# Crystals that contain carbon: calculated effective electron mass and formation energy

This table collects PBEsol results for the effective electron mass and formation energy of 12 crystals that contain carbon. I performed the calculations with VASP 6.6.1. The column of mean atomic masses reflects only the composition given by each formula, not the calculations.

| crystal | structure | electron mass (mₑ) | mean atomic mass (u) | formation energy (eV/atom) |
|---|---|---|---|---|
| Li4SiPCN3 | Amm2 | 0.597 | 14.1 | -0.3597 |
| SiCO4 | P6_3mc | 0.641 | 17.3 | -1.7752 |
| Si5CN8 | F-43m | 0.468 | 18.9 | -0.7338 |
| TiSi4C5 | Imm2 | 0.380 | 22.0 | -0.1659 |
| SiSnC8 | P1 | 0.446 | 24.3 | 0.7581 |
| Al5Ga3C2O8 | P1 | 0.355 | 27.6 | -1.9823 |
| Si4SnC5 | Cm | 0.293 | 29.1 | -0.0148 |
| HfTiSi4C6 | P3m1 | 0.840 | 34.2 | -0.1047 |
| Ca4CCl4 | I4/mmm | 0.370 | 34.9 | -1.5645 |
| Sn2CO6 | C2 | 0.301 | 38.4 | -1.3093 |
| GeC | P6_3mc | 0.396 | 42.3 | 0.3587 |
| HfSi2C3 | P3m1 | 0.849 | 45.1 | -0.0770 |

I find the largest effective electron mass for HfSi2C3 and the smallest for Si4SnC5, at 0.849 mₑ and 0.293 mₑ respectively. In these data, knowing the effective electron mass of a crystal says little about its formation energy. Among the crystals, 8 contain silicon. Their mean effective electron mass is 0.564 mₑ, compared with 0.355 mₑ for the others.